A survey of crystals of space group Fm-3m by calculated elastic constant C12, shear modulus and minimum direct gap

Listed below are 10 crystals of space group Fm-3m, each with its elastic constant C12, shear modulus and minimum direct gap as calculated with PBE in CP2K 2026.2.

```
crystal    C12 (GPa)  shear modulus (GPa)  minimum direct gap (eV)
Cs2TeI6          5.5                    4                     1.53
Cs2HfI6          5.6                    4                     2.21
Rb2TeBr6         6.9                    5                     2.20
Rb2SeBr6         7.3                    5                     1.88
K2InAgCl6       18.0                    8                     0.92
K2AlAgCl6       20.1                   10                     2.21
Sr6BiSbN2       18.9                   38                     0.19
Sr6BiPN2        17.6                   39                     0.32
Ba2HfPbO6       67.3                   81                     1.75
K2NbSbO6        55.8                  109                     1.42
```

In general, a higher elastic constant C12 goes together with a higher shear modulus, though not in every case. For K2AlAgCl6, the elastic constant C12 of 20.1 GPa exceeds the 17.6 GPa of Sr6BiPN2, yet its shear modulus is lower, 10 GPa against 39 GPa, contrary to the trend.